Calculated formation energy, transverse speed of sound, band gap and bulk modulus for crystals that contain yttrium

We look at 7 crystals that contain yttrium. Their formation energy, transverse speed of sound, band gap and bulk modulus were calculated with PBEsol. The code was Quantum ESPRESSO.

```
crystal    structure  formation energy (eV/atom)  transverse speed of sound (km/s)  band gap (eV)  bulk modulus (GPa)
Y3AgIr2        P-3m1                     -0.6607                              2.08          0.000                 120
Y2ScInN4        R-3m                     -1.4084                              4.13          0.761                 179
K3LaY2Te6       C2/m                     -1.4088                              1.92          1.238                  29
Y2InCu3O6       C2/m                     -1.9871                              2.44          1.914                 129
KYS2            R-3m                     -1.9518                              3.08          2.169                  47
LaYV2O8        I-4m2                     -3.0958                              3.04          3.009                 125
Y2ScAlO6       P-6m2                     -3.4838                              4.09          3.131                 172
```

Y2ScInN4 has the highest transverse speed of sound, at 4.13 km/s. K3LaY2Te6 has the lowest, at 1.92 km/s. As a rule, a higher bulk modulus comes with a higher transverse speed of sound. The rule is not strict. The tendency does not hold for Y2InCu3O6 and KYS2. The bulk modulus is 129 GPa for Y2InCu3O6 and 47 GPa for KYS2. The transverse speed of sound is 2.44 km/s for Y2InCu3O6 and 3.08 km/s for KYS2, so lower for Y2InCu3O6.